For 10 crystals of space group I4/mmm, the density of states near the Fermi level, volume per atom and Fermi velocity given below were obtained from r2SCAN calculations carried out in VASP. Of the quantities in the table, the mean atomic mass alone is fixed by the formula and is not a calculated result.

\begin{tabular}{lrrrr}
\hline
crystal & DOS within 0.2 eV of the Fermi level (states/eV per atom) & volume per atom (Å³) & mean Fermi velocity (×10⁵ m/s) & mean atomic mass (u) \\
\hline
MoGe2 & 0.16 & 15.05 & 4.17 & 80.4 \\
NaGa2 & 0.25 & 19.52 & 10.15 & 54.1 \\
YSi2 & 0.31 & 22.03 & 8.45 & 48.4 \\
TaPd2 & 0.43 & 15.85 & 4.66 & 131.3 \\
TiAl2 & 0.48 & 15.96 & 4.82 & 33.9 \\
TiGe2 & 0.84 & 16.07 & 4.64 & 64.4 \\
Pt & 1.10 & 15.51 & 6.73 & 195.1 \\
NbRu2Mo & 1.16 & 15.27 & 4.53 & 97.7 \\
Ru2Mo & 1.24 & 14.32 & 4.40 & 99.4 \\
Pd & 1.43 & 15.10 & 4.33 & 106.4 \\
\hline
\end{tabular}

Fermi velocity and volume per atom are positively correlated in this set: crystals whose Fermi velocity is higher mostly have a larger volume per atom. The trend does not hold for Pt and TiGe2. Although the Fermi velocity of Pt, 6.73 ×10⁵ m/s, is higher than that of TiGe2, 4.64 ×10⁵ m/s, the volume per atom of Pt (15.51 Å³) is smaller than that of TiGe2 (16.07 Å³). Separating the 3 crystals that contain molybdenum from the others gives mean volumes per atom of 14.88 Å³ and 17.15 Å³, respectively. YSi2 and Ru2Mo mark the two ends of the volume per atom range, at 22.03 Å³ and 14.32 Å³ respectively.